## Computed mean nearest-neighbour distance, band gap and ionisation energy for films with (100) faces that contain oxygen

For 7 films with (100) faces that contain oxygen, the mean nearest-neighbour distance, band gap and ionisation energy were computed with PBEsol in the unnamed plane-wave code, and the results appear in the table.

| crystal | crystal structure | film | mean nearest-neighbour distance (Å) | band gap (eV) | ionisation energy (eV) |
|---|---|---|---|---|---|
| Y2O3(100) | – | 11 Å, O at the surface | 2.2105 | 3.57 | 5.20 |
| Sr2TiO4(100) | I4/mmm | 3.9 Å | 2.0381 | 3.04 | 4.27 |
| SrO2(100) | Cmcm | 12.9 Å | 1.8086 | 2.48 | 4.06 |
| Y10S2O13(100) | – | 11 Å, S at the surface | 2.2303 | 2.20 | 5.39 |
| WO3(100) | P4/ncc | 7.9 Å | 1.7725 | 1.90 | 8.54 |
| Ca2SnO4(100) | Pbam | 11.5 Å | 2.1292 | 1.84 | 5.64 |
| HgSO4(100) | Pmn2_1 | 6.6 Å | 1.6050 | 1.82 | 7.51 |

The band gap ranged from 1.82 eV for HgSO4(100) to 3.57 eV for Y2O3(100). Where the ionisation energy was higher, the band gap was usually smaller. One exception was Y2O3(100) compared with SrO2(100). Its ionisation energy was higher, at 5.20 eV versus 4.06 eV, but its band gap, at 3.57 eV, was larger than the 2.48 eV of SrO2(100).